Computed transverse speed of sound, lattice parameter a and elastic constant C13 for a set of crystals of space group P-4m2 that contain phosphorus

For 13 crystals of space group P-4m2 that contain phosphorus, the transverse speed of sound, lattice parameter a and elastic constant C13 were computed with PBEsol. The program used was VASP. The table summarises the results.

```
crystal     transverse speed of sound (km/s)  a (Å)  C13 (GPa)
B2AsP                                   5.84  3.285       77.2
AlB3P4                                  6.10  3.323       77.8
Ga2PN                                   3.64  3.523       88.1
Ga3CuP2S2                               3.19  3.792       65.3
Al3CuP2S2                               3.66  3.799       70.3
Al2AsP                                  3.72  3.943       60.1
Ga3CuP2Te2                              2.60  4.015       52.4
Al3CuP2Te2                              2.83  4.032       56.6
GaIn2As2P                               2.46  4.145       48.5
LiIn3P2Te2                              1.83  4.276       30.4
In4SbAsP2                               2.22  4.309       44.4
In3AuP2Te2                              1.81  4.316       48.7
In4Sb3P                                 2.02  4.496       36.9
```

There is a general tendency for the lattice parameter a to be smaller where the transverse speed of sound is higher. The tendency does not hold for every pair. Compare Al2AsP and Ga2PN: Al2AsP has the higher transverse speed of sound (3.72 km/s against 3.64 km/s), while its lattice parameter a is larger (3.943 Å against 3.523 Å). Among these crystals, the transverse speed of sound is highest for AlB3P4 and lowest for In3AuP2Te2, with values of 6.10 km/s and 1.81 km/s respectively.